Calculated values only: density of states near the Fermi level and volume per atom of 14 crystals that contain silicon, obtained with VASP at the PBE level.

| crystal | structure | DOS within 0.2 eV of the Fermi level (states/eV per atom) | volume per atom (Å³) |
|---|---|---|---|
| HfWSi2 | P-6m2 | 0.5 | 16.4 |
| Co4SiGe | P-6m2 | 1.0 | 11.1 |
| TiPtSi2 | Pmc2_1 | 0.4 | 15.0 |
| Hf2TiVSi4 | Pmm2 | 0.6 | 16.0 |
| Zr4PtSi3 | Pm | 0.7 | 18.5 |
| Si2Ge5Sn | P3m1 | 0.1 | 24.3 |
| HfTiSi2 | Pmc2_1 | 0.3 | 16.1 |
| PtIrSi2 | Pmn2_1 | 0.1 | 14.9 |
| HfTi3Si4 | Pmmm | 0.6 | 15.4 |
| ZrTi2VSi4 | Pmm2 | 0.6 | 15.5 |
| MgAu2SiO4 | P-3m1 | 0.7 | 14.0 |
| CoNi3Si2Ge2 | Pm | 0.3 | 12.9 |
| VWSi | I4mm | 0.8 | 14.0 |
| Ni3IrSi2Ge2 | Pm | 0.3 | 13.6 |

For these entries, density of states near the Fermi level and volume per atom appear unrelated. Of all entries, Si2Ge5Sn has the largest volume per atom (24.3 Å³) and Co4SiGe the smallest (11.1 Å³).